## Crystals of space group P4/mmm compared by volume per atom and density

We ran LDA calculations in VASP for 9 crystals of space group P4/mmm, and the table gives their volume per atom and density.

| crystal | volume per atom (Å³) | density (g/cm³) |
|---|---|---|
| LaB4C2 | 9.11 | 5.37 |
| BaNaTi2O6 | 11.76 | 4.97 |
| Al3Cu2Rh | 12.72 | 6.77 |
| Ta2PC | 13.27 | 12.67 |
| FePd6Si | 13.63 | 11.00 |
| Li5HfAs2N | 14.23 | 4.89 |
| Re5Mo3 | 14.76 | 17.14 |
| NbAlMo2 | 15.51 | 8.34 |
| Mg2SnPI3 | 28.39 | 4.84 |

Re5Mo3 tops the table in density with 17.14 g/cm³, while Mg2SnPI3 comes last with 4.84 g/cm³. For these crystals, the density and the volume per atom show no evident connection. The mean atomic mass in u, divided by the volume per atom in Å³ and multiplied by 1.6605, gives the density in g/cm³. Compare Li5HfAs2N and Mg2SnPI3. Their densities are nearly equal (4.89 g/cm³ against 4.84 g/cm³), yet the volume per atom of Li5HfAs2N is 14.23 Å³ and that of Mg2SnPI3 is 28.39 Å³.

With LDA, volumes tend to come out slightly too small, which makes the densities slightly too high.